Net spin moment per atom and work function of single layers

Let me start with what is in the table: 8 single layers and their net spin moment per atom and work function, each value from a Quantum ESPRESSO calculation with PBEsol. These calculations start from structures relaxed earlier with another method, namely PBE.

```
crystal	net moment per atom (μB)	work function (eV)
Ti2Cr2SeS5	0.72	5.279
NiO	0.53	5.017
CrCoS2Br2	0.49	5.767
VPt2Te6	0.17	4.791
CoSb2Se4	0.15	4.454
CoSb2S4	0.14	4.787
VPt2Se6	0.12	5.288
VSnS4	0.12	6.038
```

Of all the crystals here, VSnS4 gives the largest work function, 6.038 eV, and CoSb2Se4 the smallest work function, 4.454 eV. Knowing the work function of one of these crystals wouldn't let us guess its net spin moment per atom with any confidence.

Averaging the work function over the 4 crystals that contain sulfur gives 5.468 eV. Over the others it gives 4.888 eV. In work function, Ti2Cr2SeS5 and VPt2Se6 are almost level, 5.279 eV against 5.288 eV. In net spin moment per atom they are clearly apart, 0.72 μB against 0.12 μB.